The table below collects the bulk modulus, volume per atom and Young's modulus of 12 crystals of space group Cm, all of which were calculated with PET-MAD-S 1.6+D3(BJ) in UPET.

```json
[
  {"crystal": "YScN2", "bulk modulus (GPa)": 165.1, "volume per atom (Å³)": 12.874, "Young's modulus (GPa)": 324.2},
  {"crystal": "Al6Ga2P7N", "bulk modulus (GPa)": 92.2, "volume per atom (Å³)": 18.760, "Young's modulus (GPa)": 135.4},
  {"crystal": "Al6SbAsP4", "bulk modulus (GPa)": 72.5, "volume per atom (Å³)": 21.923, "Young's modulus (GPa)": 105.8},
  {"crystal": "Al4SbAs2P", "bulk modulus (GPa)": 66.6, "volume per atom (Å³)": 23.473, "Young's modulus (GPa)": 94.9},
  {"crystal": "Ga3In3Sb2As4", "bulk modulus (GPa)": 56.0, "volume per atom (Å³)": 27.132, "Young's modulus (GPa)": 75.5},
  {"crystal": "W2MoSe2S4", "bulk modulus (GPa)": 54.4, "volume per atom (Å³)": 18.730, "Young's modulus (GPa)": 88.6},
  {"crystal": "AlGaIn3Sb5", "bulk modulus (GPa)": 46.4, "volume per atom (Å³)": 32.004, "Young's modulus (GPa)": 59.6},
  {"crystal": "Zn2BeHg3Te6", "bulk modulus (GPa)": 45.8, "volume per atom (Å³)": 30.281, "Young's modulus (GPa)": 47.2},
  {"crystal": "Ca2Mg4Bi3Sb", "bulk modulus (GPa)": 37.2, "volume per atom (Å³)": 29.159, "Young's modulus (GPa)": 61.1},
  {"crystal": "Bi2Sb2TeSe3S2", "bulk modulus (GPa)": 33.3, "volume per atom (Å³)": 28.093, "Young's modulus (GPa)": 46.6},
  {"crystal": "BiSbTe3", "bulk modulus (GPa)": 28.0, "volume per atom (Å³)": 34.009, "Young's modulus (GPa)": 39.5},
  {"crystal": "SnPI", "bulk modulus (GPa)": 25.9, "volume per atom (Å³)": 30.760, "Young's modulus (GPa)": 32.9}
]
```

Within this set, BiSbTe3 has the largest volume per atom, at 34.009 Å³, whereas YScN2 has the smallest volume per atom, at 12.874 Å³. Looking across the table, the volume per atom is mostly smaller where the Young's modulus is higher, even if this does not hold for every pair of crystals. Al6SbAsP4 runs against this tendency: its Young's modulus of 105.8 GPa is higher than that of W2MoSe2S4 (88.6 GPa), yet its volume per atom, 21.923 Å³, is larger than the 18.730 Å³ found for W2MoSe2S4. Averaging the volume per atom separately gives 30.794 Å³ for the 3 crystals that contain tellurium and 23.868 Å³ for the rest of the table.